## Calculated quasiparticle mass enhancement, Sommerfeld coefficient and maximum instantaneous d-shell moment of crystals of two elements

This entry gives the calculated quasiparticle mass enhancement, Sommerfeld coefficient and maximum instantaneous d-shell moment for 11 crystals of two elements, obtained with PBEsol+DMFT in w2dynamics 1.1.5 on the bands of Quantum ESPRESSO 7.5. The crystal structures come from an earlier relaxation with a different method, r2SCAN. DMFT describes the paramagnet at 600 K. Unlike the other columns, the mean atomic mass follows directly from the formula, not from the calculations.

| crystal | structure | mass enhancement | mean atomic mass (u) | Sommerfeld coefficient γ (mJ/(K²·mol of atoms)) | max. instantaneous moment of a d shell (μB) |
|---|---|---|---|---|---|
| Ta2Ru | I4/mmm | 1.128 | 154.3 | 3.00 | 1.5 |
| Ti3Si2 | P4/mbm | 1.182 | 40.0 | 2.37 | 1.6 |
| RuSi | Pnma | 1.148 | 64.6 | 1.91 | 1.4 |
| TaRh | P4/mmm | 1.035 | 141.9 | 1.80 | 1.3 |
| VMo | CsCl type | 1.156 | 73.4 | 1.73 | 1.8 |
| CoGe2 | I4/mmm | 1.290 | 68.1 | 1.63 | 1.4 |
| Al2Ru | Pnma | 1.106 | 51.7 | 1.26 | 1.4 |
| MoP | NiAs type | 1.107 | 63.5 | 1.14 | 1.7 |
| Al5Ni | C2/m | 1.081 | 32.3 | 0.99 | 1.0 |
| NbTe4 | P4/mcc | 1.061 | 120.7 | 0.63 | 1.7 |
| MoC | WC type | 1.062 | 54.0 | 0.52 | 1.7 |

The Sommerfeld coefficient and the maximum instantaneous d-shell moment show no clear relation in this table. No crystal here exceeds VMo in maximum instantaneous d-shell moment (1.8 μB), and none falls below Al5Ni (1.0 μB). Among the crystals that contain molybdenum, 3 in number, the maximum instantaneous d-shell moment averages 1.7 μB. Among the rest it averages 1.4 μB.